**Crystals that contain selenium and their density and volume per atom**

This table covers 11 crystals that contain selenium. It gives their density and volume per atom, calculated with PBE. The program was the unnamed code. The mass column needs no calculation. The formula fixes it.

```
crystal             mean atomic mass (u)  density (g/cm³)  volume per atom (Å³)
Nb2SnSe (P4/mmm)                      96             4.26                  37.4
Te3Se (P6_3/mmc)                     115             6.66                  28.8
BiAsSe (P4mm)                        121             7.17                  28.0
Si3Se2 (P-4m2)                        48             2.90                  27.8
SbSe (rock salt)                     100             6.17                  27.0
InBiSe2 (P4/mmm)                     120             7.63                  26.2
GeSn2Se3 (Immm)                       91             5.80                  26.1
Zr2SeS2 (P-6m2)                       65             4.59                  23.5
CaCrSe3 (P6_3/mmc)                    66             4.76                  23.0
Zn2BeSe3 (Imm2)                       63             4.89                  21.3
ZnSe (CsCl type)                      72             6.46                  18.6
```

InBiSe2 has the highest density in the table, 7.63 g/cm³. Si3Se2 has the lowest density, 2.90 g/cm³. The mean atomic mass and the density tend to rise together. A higher mean atomic mass usually comes with a higher density. An exception: Nb2SnSe has a higher mean atomic mass than Zn2BeSe3 (96 u against 63 u). Its density is lower all the same (4.26 g/cm³ against 4.89 g/cm³). Nb2SnSe has heavier atoms than Zn2BeSe3. Still, Nb2SnSe is the less dense crystal. Its atoms take up more room: 37.4 Å³ against 21.3 Å³. That explains the result fully.